Calculated values of the density and volume per atom are presented for 10 crystals of two elements. The calculations were carried out with VASP at the PBE level. The mean atomic mass requires no calculation, as it is fixed by the chemical formula.

```
crystal  structure  density (g/cm³)  mean atomic mass (u)  volume per atom (Å³)
Be8H         P-42m              1.8                  8.12                  7.68
BeH2         I-43m              0.6                  3.68                 10.20
TaN           Cmmm             13.8                 97.48                 11.73
TiNi     CsCl type              6.5                 53.28                 13.64
GaAs3        Pm-3n              6.2                 73.62                 19.70
Y3B2        P6/mmm              4.5                 57.67                 21.43
Cd2P3         R-3c              4.9                 63.55                 21.67
AsSe2     fluorite              5.4                 77.62                 23.80
In8H            Pm              6.7                102.17                 25.27
PbI3          P6mm              5.6                146.98                 43.43
```

Values of the volume per atom range from 7.68 Å³ for Be8H to 43.43 Å³ for PbI3. In broad terms, the mean atomic mass tends to be higher where the volume per atom is larger. One exception is Y3B2 relative to TaN. The volume per atom is 21.43 Å³ for Y3B2 and 11.73 Å³ for TaN, but the mean atomic mass of Y3B2, 57.67 u, is lower than the 97.48 u of TaN.